**Formation energy and minimum optical phonon frequency of crystals of space group P4/mmm**

This table covers formation energy and minimum optical phonon frequency for 9 crystals of space group P4/mmm. The numbers come from calculations. They were run in SevenNet with SevenNet-l3i5. The mean atomic mass is not a calculated result. It follows from the formula.

```
crystal    formation energy (eV/atom)  mean atomic mass (u)  min. optical phonon at Γ (cm⁻¹)
Ti2MnFe                         -0.47                    52                              186
La6ZnGeC2                       -0.28                   100                              -72
NaLaTa2O7                       -2.86                    58                             -118
Ti2RuMo                         -0.53                    73                              146
Ca2Ti2O5                        -2.89                    28                              -72
Ba2ScTaO6                       -3.13                    60                             -122
Ba2YAg3O6                       -1.57                    65                              -82
TaGaSn2O6                       -1.83                    58                             -163
BaSrPb2O6                       -1.65                    74                              -95
```

The formation energy tends to follow the minimum optical phonon frequency. Crystals whose minimum optical phonon frequency is higher mostly have a formation energy that is higher. Not every pair fits. Ca2Ti2O5 has the higher minimum optical phonon frequency, -72 cm⁻¹ compared with -95 cm⁻¹ for BaSrPb2O6. Its formation energy, -2.89 eV/atom, is lower than the -1.65 eV/atom of BaSrPb2O6. Among these crystals, Ti2MnFe has the highest minimum optical phonon frequency. TaGaSn2O6 has the lowest one. Averages help here. The 6 crystals that contain oxygen reach a mean minimum optical phonon frequency of -109 cm⁻¹. The rest give a mean of 87 cm⁻¹.

This table has a convention worth knowing. Imaginary frequencies appear as negative values. When one shows up, the structure is not stable in this form.